Calculated with LDA in GPAW 26.7.0, the densities of states near the Fermi level of 20 crystals of three elements are collected in the table below. All calculations start from structures relaxed with PBEsol. Mean atomic masses in the table follow from the formulas and are not results of the calculations.

| crystal | structure | DOS within 0.2 eV of the Fermi level (states/eV per atom) | mean atomic mass (u) |
|---|---|---|---|
| Sc4HgPb | P-6m2 | 1.423 | 98 |
| Hf6Ga2Fe | P-62m | 1.063 | 141 |
| CrGaP | P-62m | 0.830 | 51 |
| YMo4N5 | P4/mmm | 0.719 | 54 |
| WMoN | Imma | 0.505 | 98 |
| Zr3NiSi4 | Pm | 0.504 | 56 |
| VCoO4 | Cmmm | 0.503 | 29 |
| MnMoS3 | P2_1/m | 0.494 | 49 |
| CoMoSi4 | R-3m | 0.419 | 45 |
| Al4Ni3Pt | P4/mmm | 0.407 | 60 |
| BaPd2Sb2 | P4/mmm | 0.404 | 119 |
| ScGa3B3 | R3m | 0.360 | 41 |
| CuAg5Bi2 | Pm | 0.328 | 128 |
| BaFeO3 | P6_3/mmc | 0.308 | 48 |
| Zr4CN3 | Pm-3m | 0.292 | 52 |
| Li2AgPb | F-43m | 0.266 | 82 |
| Si2GeC | P3m1 | 0.251 | 35 |
| Cu4Ag3Pt | Pmm2 | 0.247 | 97 |
| Cd3SnTe4 | Pm-3m | 0.217 | 121 |
| TaNbAl6 | C2/m | 0.141 | 54 |

With 1.423 states/eV per atom, Sc4HgPb has the highest density of states near the Fermi level listed, while TaNbAl6 has the lowest at 0.141 states/eV per atom. In these data, mean atomic mass and density of states near the Fermi level do not appear to be related in any clear way. Of the crystals in the table, 3 contain gallium. Their mean density of states near the Fermi level is 0.751 states/eV per atom, while the remaining ones average 0.437 states/eV per atom. With almost equal mean atomic mass (98 u for Sc4HgPb, 97 u for Cu4Ag3Pt), the two still differ clearly in density of states near the Fermi level: 1.423 states/eV per atom and 0.247 states/eV per atom.